### Calculated density of states near the Fermi level and work function for films with (11-20) faces

This table holds density of states near the Fermi level and work function for 13 films with (11-20) faces, each obtained from RPBE calculations run in GPAW. Structures were relaxed beforehand with PBE.

```
crystal         crystal structure    film  DOS within 0.2 eV of the Fermi level (states/eV per atom)  work function (eV)
AuSbTe2(11-20)                R3m   6.2 Å                                                      0.502               4.614
Al3CuPt(11-20)               P3m1   8.5 Å                                                      0.293               4.542
Al2AsP(11-20)                R-3m   9.1 Å                                                      0.343               4.525
RuBiO3(11-20)                 R3c   8.7 Å                                                      0.686               4.522
NiAuSn2(11-20)              P-3m1  10.4 Å                                                      0.604               4.361
CoRh(11-20)               WC type   8.0 Å                                                      1.337               4.259
VN(11-20)                 WC type   5.5 Å                                                      0.797               3.933
TaSiC2(11-20)              P6_3mc   8.0 Å                                                      0.331               3.841
LiPt(11-20)               WC type   8.3 Å                                                      0.532               3.672
TiMoC(11-20)                 P3m1   7.5 Å                                                      0.786               3.383
HfMoC(11-20)                 P3m1   7.8 Å                                                      0.777               3.256
ScVC2(11-20)                 R-3m   6.1 Å                                                      0.244               3.196
HfGa(11-20)               WC type  10.9 Å                                                      0.790               3.124
```

CoRh(11-20) has the highest density of states near the Fermi level in the table, 1.337 states/eV per atom, and ScVC2(11-20) the lowest, 0.244 states/eV per atom. The density of states near the Fermi level and the work function do not follow each other in any clear way here.